Below, 13 films with (100) faces are compared by their ionisation energy, band gap and electron affinity. Every entry is a calculated result, obtained with HSE06 in VASP. Structural relaxation preceded these calculations and was done with PBE.

\begin{tabular}{lrrrrr}
\hline
crystal & crystal structure & film & ionisation energy (eV) & band gap (eV) & electron affinity (eV) \\
\hline
TiO2(100) & rutile & 11.6 Å & 8.6 & 3.534 & 5.11 \\
B2Te5(100) & I4/m & 16.0 Å & 5.4 & 1.172 & 4.27 \\
CdSO4(100) & Pmn2\_1 & 13.2 Å & 8.9 & 4.642 & 4.27 \\
Al2CO(100) & Ima2 & 7.9 Å & 5.4 & 1.151 & 4.23 \\
Ga2BAs3(100) & Imm2 & 7.6 Å & 5.3 & 1.272 & 4.08 \\
Al3Sb2P(100) & I-4m2 & 8.5 Å & 5.3 & 1.335 & 3.96 \\
NbCuO3(100) & C2/m & 7.6 Å & 6.5 & 2.697 & 3.85 \\
Zn3Te2S(100) & I-4m2 & 6.3 Å & 5.8 & 2.300 & 3.46 \\
MgZnTe2(100) & Pmn2\_1 & 8.9 Å & 6.2 & 3.106 & 3.05 \\
PbSbBrO2(100) & I4mm & 3.9 Å & 6.4 & 3.493 & 2.87 \\
ScGaO3(100) & C2/m & 12.7 Å & 7.6 & 5.139 & 2.48 \\
ZrHfO4(100) & I-4m2 & 8.0 Å & 7.8 & 5.531 & 2.27 \\
K4NaCl5(100) & C2/m & 12.8 Å & 5.8 & 4.720 & 1.07 \\
\hline
\end{tabular}

A mean ionisation energy of 7.3 eV is found for the 7 crystals that contain oxygen. The rest of the table gives a mean of 5.6 eV. In general, the band gap rises with the ionisation energy, though not in every case. The tendency does not hold for NbCuO3(100) and K4NaCl5(100): NbCuO3(100) has the higher ionisation energy, 6.5 eV against 5.8 eV, but a smaller band gap, 2.697 eV against 4.720 eV. TiO2(100) and ScGaO3(100) likewise do not follow the tendency. With 8.6 eV, TiO2(100) has a higher ionisation energy than ScGaO3(100), which reaches 7.6 eV. The band gap of TiO2(100) is nonetheless smaller, at 3.534 eV against 5.139 eV.